# Data set of films that contain zinc with surface energy, electron affinity and band gap

This table lists 7 films that contain zinc with their surface energy, electron affinity and band gap. All values were calculated with PBEsol in SIESTA.

```
crystal           crystal structure    film  surface energy (J/m²)  electron affinity (eV)  band gap (eV)
Zn2PI(11-20)                   P3m1   4.0 Å                  0.348                     2.5          3.170
SrZn2Sb2(10-11)               P-3m1   6.9 Å                  0.697                     3.6          0.628
ZnCdSeS(11-20)                 P3m1   4.0 Å                  0.386                     3.3          2.885
CaZn2Sb2(11-20)               P-3m1   8.8 Å                  0.610                     3.0          0.882
MgZn2HgS4(11-20)               P3m1   9.8 Å                  0.484                     3.7          2.036
ZnSe(110)               zinc blende  10.1 Å                  0.504                     3.7          2.001
Zn4Se3S(11-20)                  R3m   3.9 Å                  0.449                     2.8          3.072
```

Sorting by surface energy brings out a trend: the band gap is mostly smaller where the surface energy is higher, even if not in every case. Not every pair follows this. Zn4Se3S(11-20) has a higher surface energy than ZnCdSeS(11-20), 0.449 J/m² against 0.386 J/m², yet its band gap is larger: 3.072 eV against 2.885 eV. At the top end of the surface energy range stands SrZn2Sb2(10-11) with 0.697 J/m². The bottom end is Zn2PI(11-20) with 0.348 J/m².